### Computed bulk modulus and Young's modulus for crystals that contain niobium

This table gives the bulk modulus and Young's modulus of 13 crystals that contain niobium. All values were calculated with MACE-MPA-0 using MACE.

```
crystal	bulk modulus (GPa)	Young's modulus (GPa)
ScHf2NbO8 (Cmm2)	191.71	237.95
ZrNb2MoN4 (P2/m)	332.65	354.82
NbCo2Rh (P4/mmm)	247.35	291.95
Ta2NbAlCo8 (C2/m)	230.99	228.78
NbV2O6 (P-3m1)	222.21	203.71
TaNbP2 (Imm2)	206.78	306.51
Ti3NbC4 (Pm-3m)	284.03	490.20
SrNbCrPbO6 (F-43m)	161.97	208.73
Nb2AsPO10 (P-4m2)	87.34	117.62
Nb2MoCN2 (I4/mmm)	270.76	221.16
Ta3Nb3Sn2 (R32)	155.36	168.76
LuYNb2O8 (P1)	156.27	186.69
TiNbN2 (Pmm2)	330.81	375.64
```

Of the crystals in the table, Ti3NbC4 has the highest Young's modulus (490.20 GPa) and Nb2AsPO10 the lowest (117.62 GPa). In general, the Young's modulus is higher where the bulk modulus is higher, though not in every case. For Nb2MoCN2 and TaNbP2, the trend is reversed: Nb2MoCN2 has the higher bulk modulus of the two (270.76 GPa and 206.78 GPa), but the Young's modulus of Nb2MoCN2 (221.16 GPa) is lower than that of TaNbP2 (306.51 GPa). Of the crystals in the table, 5 contain oxygen. Their mean Young's modulus is 190.94 GPa, while that of the others is 304.73 GPa.